Crystals of space group I4mm that contain ruthenium: computed elastic constant C11, elastic constant C13 and Young's modulus

For 10 crystals of space group I4mm that contain ruthenium, elastic constant C11, elastic constant C13 and Young's modulus were calculated with PET-OMat-S in UPET. The table sums up what came out.

| crystal | C11 (GPa) | C13 (GPa) | Young's modulus (GPa) |
|---|---|---|---|
| Fe2Ni2Ru | 322 | 143.9 | 213.56 |
| CoPdRuSi6 | 187 | 136.2 | 93.89 |
| CoRhRu | 427 | 158.2 | 353.75 |
| Al6CuRuMo | 120 | 88.5 | 74.53 |
| CoNiRuSi6 | 196 | 137.8 | 124.40 |
| NiCuRu | 298 | 168.2 | 212.84 |
| Fe2NiRu2 | 276 | 114.6 | 163.28 |
| Al2NiAgRu | 223 | 105.9 | 177.44 |
| CoPtRuSi6 | 213 | 144.5 | 109.68 |
| CoIrRuSi6 | 206 | 160.4 | 107.03 |

In most cases a higher Young's modulus goes along with a higher elastic constant C11. The trend breaks for CoNiRuSi6 and CoPtRuSi6. With 124.40 GPa against 109.68 GPa, the Young's modulus of CoNiRuSi6 is higher, while its elastic constant C11 of 196 GPa is lower than the 213 GPa of CoPtRuSi6. Taking the 4 crystals that contain silicon as one group, their mean Young's modulus is 108.75 GPa, while the rest of the table averages 199.23 GPa. For CoNiRuSi6 124.40 GPa, CoPdRuSi6 93.89 GPa, CoPtRuSi6 109.68 GPa, with one element stepping down the periodic table, the Young's modulus does not follow a single direction. The highest Young's modulus in the table belongs to CoRhRu, at 353.75 GPa, and the lowest to Al6CuRuMo, at 74.53 GPa.